The 8 crystals of space group P-4m2 in the table come with their maximum atomic spin moment and formation energy. These are PBEsol results from GPAW. Mean atomic masses were not calculated. They were taken from the formulas.

```
crystal     max. spin moment of an atom (μB)  formation energy (eV/atom)  mean atomic mass (u)
Al2Co2NiCu                               1.6                       0.192                 49.01
Y2Fe2S3O3                                1.7                      -1.572                 43.37
Y4MnFe3Si4                               1.9                      -0.679                 57.54
Sc2MnFeSi2                               1.9                      -0.696                 42.81
MnAl2ReGe2                               2.4                      -0.112                 73.40
MnAl2ReSn2                               2.6                      -0.025                 88.76
MnAl2RePb2                               2.7                       0.202                118.25
Y2MnIrPb2                                3.3                      -0.314                139.90
```

The largest maximum atomic spin moment in the table belongs to Y2MnIrPb2, at 3.3 μB. The smallest belongs to Al2Co2NiCu, at 1.6 μB. The mean atomic mass tends to follow the maximum atomic spin moment. Higher values of one mostly come with higher values of the other. An example against the trend: Sc2MnFeSi2 has a maximum atomic spin moment of 1.9 μB, Al2Co2NiCu one of 1.6 μB. The mean atomic mass of Sc2MnFeSi2 is 42.81 u, which is lower than 49.01 u for Al2Co2NiCu.